## Band gaps of crystals of space group C2/m

The table below lists the band gaps of 11 crystals of space group C2/m, calculated with revPBE in GPAW. The geometries entering these calculations come from a prior relaxation with PBE. The mean atomic mass listed in the table follows from the formula of each crystal and does not depend on the calculations.

\begin{tabular}{lrr}
\hline
crystal & mean atomic mass (u) & band gap (eV) \\
\hline
Hf3NbO8 & 63.0 & 0.0 \\
Zr4V4ReW3 & 108.9 & 0.0 \\
InAg7O4 & 77.8 & 0.0 \\
MgZrO3 & 32.7 & 4.2 \\
YSc2N3 & 36.8 & 0.1 \\
Lu2Si2O7 & 47.1 & 5.0 \\
Ba2TaBiO6 & 76.1 & 2.5 \\
Y2Sc4AlN7 & 34.5 & 0.3 \\
Ag2GePbS4 & 78.0 & 0.0 \\
MgHfO3 & 50.2 & 3.9 \\
MgTiO3 & 24.0 & 3.6 \\
\hline
\end{tabular}

In the series MgTiO3 3.6 eV, MgZrO3 4.2 eV, MgHfO3 3.9 eV, only one element changes, moving down a group of the periodic table, yet the band gap neither rises nor falls all the way. We can see a general tendency here: where the band gap is larger, the mean atomic mass is mostly lower. Lu2Si2O7 is one case that doesn't fit. Its band gap of 5.0 eV is larger than the 3.6 eV of MgTiO3. Its mean atomic mass of 47.1 u is higher than the 24.0 u of MgTiO3. Among the crystals, 3 contain magnesium. Their band gap averages 3.9 eV, and that of the others averages 1.0 eV.

These calculations do not show whether each crystal here can be made, and a few of them exist only on paper.